## Calculated density of states near the Fermi level and maximum atomic spin moment of point defects in crystals that contain iron

Listed below are the density of states near the Fermi level and maximum atomic spin moment of 6 point defects in crystals that contain iron. All values were obtained from calculations with PW91 in FLEUR MaX-R8.1. The geometries were taken from an earlier relaxation with PBE.

| crystal | crystal structure | defect | DOS within 0.4 eV of the Fermi level (states/eV per atom) | max. spin moment of an atom (μB) |
|---|---|---|---|---|
| CdFeO2 | R-3m | 25% N | 0.72 | 3.6 |
| Fe4PdPt3 | Cmmm | 16.7% Ni | 0.76 | 2.9 |
| FeNiPt2 | P4/mmm | 25% Cu | 0.86 | 3.2 |
| Fe3CoNi8 | Pmmm | 12.5% Au | 0.91 | 2.9 |
| FeCo2Ni | P4/mmm | 25% Zn | 0.92 | 2.7 |
| FeCo3Ni3Pt | P4mm | 16.7% Cu, −1.5% biaxial strain in the (001) plane | 1.08 | 2.8 |

As a rule, the crystals with the larger maximum atomic spin moment are those with the lower density of states near the Fermi level. FeNiPt2 with 25% Cu and Fe4PdPt3 with 16.7% Ni run against this tendency. Although FeNiPt2 with 25% Cu has the larger maximum atomic spin moment (3.2 μB, compared with 2.9 μB for Fe4PdPt3 with 16.7% Ni), its density of states near the Fermi level of 0.86 states/eV per atom is higher than the 0.76 states/eV per atom of Fe4PdPt3 with 16.7% Ni. The 3 crystals that contain cobalt have a mean maximum atomic spin moment of 2.8 μB, the others one of 3.2 μB. The smallest maximum atomic spin moment is obtained for FeCo2Ni with 25% Zn, with 2.7 μB, and the largest for CdFeO2 with 25% N, with 3.6 μB.